The table lists the maximum zone-centre phonon frequency without LO shift and volume per atom of 9 crystals of space group Pmm2, as calculated with PBEsol in GPAW 26.7.0.

```
crystal    max. phonon at Γ, no LO shift (cm⁻¹)  volume per atom (Å³)
CaTi2PbO6                                745.85                 12.63
GeSnTeSe                                 158.09                 27.34
Sn2SeS                                   107.41                 25.13
LiScTeS                                  413.53                 21.68
Si7Ge                                    501.50                 20.45
GaInSbAs                                 226.66                 28.40
Si3PbC4                                  836.84                 11.94
Ba2TaBiO6                                769.06                 17.43
Pb2SeS                                    91.48                 26.98
```

Of the listed crystals, GaInSbAs has the largest volume per atom, at 28.40 Å³, and Si3PbC4 the smallest, at 11.94 Å³. Where the volume per atom is larger, the maximum zone-centre phonon frequency without LO shift is usually lower. One exception is given by GaInSbAs and Sn2SeS, with values of volume per atom of 28.40 Å³ and 25.13 Å³ and values of maximum zone-centre phonon frequency without LO shift of 226.66 cm⁻¹ and 107.41 cm⁻¹. Here the crystal with the larger volume per atom, GaInSbAs, has the higher maximum zone-centre phonon frequency without LO shift. The mean volume per atom is 26.48 Å³ for the 3 crystals that contain selenium and 18.75 Å³ for all others.